This table contains densities of states near the Fermi level of 10 crystals of three elements, computed at the PBE+D3 level with VASP. Before these calculations, the structures were relaxed with PBE. Values of mean atomic mass are taken from the formula and were not calculated.

```
crystal	mean atomic mass (u)	DOS within 0.2 eV of the Fermi level (states/eV per atom)
Si4GeC3 (Cm)	27.63	0.138
Si5GeC2 (Pmm2)	29.63	0.085
Si2GeC (R3m)	35.20	0.099
GaCuS2 (Pmn2_1)	49.35	0.034
Ga3AsN2 (I-4m2)	52.02	0.098
CaGa3Si (I4mm)	55.47	0.273
BiSbO4 (P-4m2)	65.79	0.251
In3Cu2Ag5 (Pm)	101.09	0.334
HgPbO2 (Pmma)	109.95	0.228
InAg6Bi (Pmm2)	121.38	0.314
```

At the top of the range in density of states near the Fermi level stands In3Cu2Ag5 with 0.334 states/eV per atom. At the bottom stands GaCuS2 with 0.034 states/eV per atom. In general, the mean atomic mass is higher where the density of states near the Fermi level is higher. An exception is seen for Si4GeC3 and GaCuS2: Si4GeC3 has the higher density of states near the Fermi level of the two (0.138 states/eV per atom against 0.034 states/eV per atom), yet its mean atomic mass is lower (27.63 u against 49.35 u). Among the listed crystals, 3 contain germanium. Their mean density of states near the Fermi level is 0.107 states/eV per atom, compared with 0.219 states/eV per atom for the rest.